# Summary of calculated density of states near the Fermi level and work function in films that contain palladium

This table covers 7 films that contain palladium. The density of states near the Fermi level and work function shown for each were computed with optB88-vdW, and the runs were done in CP2K. The structures used here come from an earlier relaxation with r2SCAN.

```
crystal,crystal structure,film,DOS within 0.2 eV of the Fermi level (states/eV per atom),work function (eV)
Pd6Si2Ge(10-10),P-62m,22.7 Å,0.216,4.7
PdAs2(001),Pa-3,12.0 Å,0.315,5.1
SrPd2BiP(110),I4mm,6.6 Å,0.411,3.7
AlPd(110),P2_13,6.9 Å,0.440,4.6
SrPd2Ge2(100),I4/mmm,6.6 Å,0.538,3.8
TiPdGe(10-10),P-62m,13.2 Å,0.542,4.4
Sr2AlPd2(100),Fdd2,10.2 Å,0.697,3.0
```

The work function spans from 3.0 eV for Sr2AlPd2(100) to 5.1 eV for PdAs2(001). Crystals with a higher density of states near the Fermi level mostly have a smaller work function, though the trend is not strict. Compare TiPdGe(10-10) and SrPd2BiP(110). The density of states near the Fermi level is higher for TiPdGe(10-10) (0.542 states/eV per atom against 0.411 states/eV per atom), but the work function of TiPdGe(10-10) is larger (4.4 eV against 3.7 eV), contrary to the trend. The mean work function is 3.5 eV for the 3 crystals that contain strontium and 4.7 eV for all others.